### Calculated volume per atom and formation energy for crystals of three elements

Below are the volume per atom and formation energy of 15 crystals of three elements. None of these numbers are measured. They come from PBEsol calculations done in VASP.

```
crystal,structure,volume per atom (Å³),formation energy (eV/atom)
Pd3TeSe5,P31m,20.077,-0.341
LiMo6Se8,R-3,19.675,-0.626
Zn3BeO4,P3m1,10.611,-1.715
GaIn2Sb3,Pm,32.574,-0.075
Si18GeSn,Cm,20.801,0.042
NiSiC,half-Heusler,10.443,0.790
SrPdPt4,P-6m2,18.200,-0.502
WSiC2,Cm,11.519,0.285
YScAl4,Pmma,18.840,-0.516
PdTeS,Pca2_1,21.427,-0.286
Ti2Nb3Ge3,P6_3/mcm,15.907,-0.611
Al5BAs6,Pmm2,21.236,-0.281
CaAg3Pt2,P6/mmm,18.922,-0.256
Ru3MoGe4,R3,14.329,-0.257
Bi2Se2O,P4/nmm,23.635,-0.681
```

For these crystals, knowing the volume per atom does not help much in guessing the formation energy. Zn3BeO4 and NiSiC almost match in volume per atom (10.611 Å³, 10.443 Å³), and still the formation energy separates them clearly (-1.715 eV/atom, 0.790 eV/atom).